The maximum atomic spin moment and work function in this table were calculated for 8 films that contain vanadium with PBEsol. The calculations were run in Quantum ESPRESSO.

```
crystal	crystal structure	film	max. spin moment of an atom (μB)	work function (eV)
TiVSi2(100)	–	7 Å, V at the surface	0.16	4.187
VC(11-20)	WC type	8.4 Å	0.28	3.912
TiVO4(100)	Pmn2_1	3.7 Å	0.56	4.576
HfTa2V2Si4(001)	–	13 Å, V at the surface	0.71	5.101
VO2(110)	P4_2/mnm	6.4 Å	0.76	5.261
VPd3(100)	I4/mmm	7.6 Å	1.22	4.842
VSe(11-20)	NiAs type	5.5 Å	1.42	4.389
Sc2V(11-20)	P-6m2	9.4 Å	2.09	3.782
```

No clear connection between the maximum atomic spin moment and the work function can be seen among these crystals. The work function ranges from 3.782 eV for Sc2V(11-20) to 5.261 eV for VO2(110).